Computed shear modulus, lattice parameter a, band gap and elastic constant C44 for a set of crystals with the cubic perovskite structure

The following table gives the shear modulus, lattice parameter a, band gap and elastic constant C44 of 12 crystals with the cubic perovskite structure, as calculated in the unnamed plane-wave code with r2SCAN.

| crystal | shear modulus (GPa) | a (Å) | band gap (eV) | C44 (GPa) |
|---|---|---|---|---|
| BaTaO3 | 98.2 | 4.09 | 0.0 | 81 |
| AlRuO3 | 115.7 | 3.67 | 0.0 | 118 |
| TiInO3 | 77.2 | 3.88 | 0.0 | 69 |
| CaRuO3 | 87.1 | 3.89 | 0.0 | 56 |
| RuPbO3 | 84.3 | 3.96 | 0.0 | 68 |
| AlInO3 | 102.5 | 3.67 | 0.0 | 114 |
| CaNbO3 | 70.0 | 4.00 | 0.0 | 41 |
| SrNbO3 | 89.9 | 4.04 | 0.0 | 67 |
| BaNbO3 | 96.9 | 4.10 | 0.0 | 86 |
| SrGeO3 | 136.7 | 3.80 | 1.0 | 163 |
| CaGeO3 | 136.1 | 3.73 | 1.7 | 150 |
| YAlO3 | 154.4 | 3.68 | 3.4 | 165 |

The shear modulus and the elastic constant C44 mostly move in the same direction. A crystal with a higher shear modulus usually also has a higher elastic constant C44. One exception: CaRuO3 has a higher shear modulus than TiInO3 (87.1 GPa against 77.2 GPa), while the elastic constant C44 of CaRuO3 is lower (56 GPa against 69 GPa).